### Effective electron mass and effective hole mass computed for crystals that contain platinum

This file covers 9 crystals that contain platinum. Their effective electron mass and effective hole mass are results of calculations with PBE in SIESTA, not measured values. Before the present calculations, each structure was relaxed with PBEsol. Unlike the other columns, the mean atomic mass is obtained from the formula alone.

```
crystal                electron mass (mₑ)  mean atomic mass (u)  hole mass (mₑ)
Rb4PdPt (R-3m)                        0.4                   107           1.614
Na2PtH4 (I4/mmm)                      0.5                    35           2.181
PdPtTeSeS2 (P1)                       0.6                    95           1.182
Zr2NiPtGe2 (P-4m2)                    0.7                    97           0.495
Sc4PdPt3Sb4 (P-43m)                   1.0                   113           0.269
ZrHf3Pt4Ge4 (P-43m)                   1.0                   141           0.346
ZrPtGe (half-Heusler)                 1.1                   120           0.410
Zr3HfPt4Ge4 (P-43m)                   1.1                   127           0.376
ScPtSb (half-Heusler)                 1.1                   121           0.256
```

For the 4 crystals that contain germanium, the effective electron mass averages 1.0 mₑ. The other crystals average 0.7 mₑ. Across the table, the effective hole mass mostly falls as the effective electron mass rises, though not in every case. One case that departs from this is ZrPtGe, whose effective electron mass of 1.1 mₑ exceeds the 1.0 mₑ of Sc4PdPt3Sb4, while its effective hole mass of 0.410 mₑ is larger than the 0.269 mₑ of Sc4PdPt3Sb4.

Whether all of these crystals can be made is beyond what such calculations show, and some of them exist only on paper.